# Crystals that contain platinum: calculated volume per atom, bulk modulus and Young's modulus

The volume per atom, bulk modulus and Young's modulus given here for 11 crystals that contain platinum are results of r2SCAN+rVV10 calculations run in the unnamed code. The mean atomic mass is given by the composition and needs no calculation.

```
crystal,structure,volume per atom (Å³),mean atomic mass (u),bulk modulus (GPa),Young's modulus (GPa)
HfPt3Se8,C2/m,23.07,116.29,36,49.4
ZrPtSe4,P2/m,23.50,100.36,35,50.7
PtSnS4,P-3m1,20.96,73.67,43,67.4
PtSeO,P3m1,15.01,96.68,91,127.8
Pt2SeSO2,Pm,14.63,88.86,86,128.6
PtSO,P3m1,14.16,81.05,84,133.8
YPtSb,half-Heusler,23.52,135.25,111,140.4
Y4NiPt3Sb4,P-43m,22.91,123.88,108,143.1
Y2NiPtSb2,P-4m2,22.28,112.52,105,146.2
Y4Ni3PtSb4,P-43m,21.61,101.15,103,150.6
Al3NiPt,P3m1,14.69,66.94,157,225.7
```

Of all entries, Al3NiPt has the highest Young's modulus (225.7 GPa) and HfPt3Se8 the lowest Young's modulus (49.4 GPa). A higher Young's modulus mostly goes with a higher bulk modulus in this table. Y4Ni3PtSb4 has a higher Young's modulus than YPtSb, 150.6 GPa against 140.4 GPa. Its bulk modulus is nevertheless lower, 103 GPa against 111 GPa. Averaged over the 4 crystals that contain nickel, the Young's modulus is 166.4 GPa. The remaining crystals average 99.7 GPa.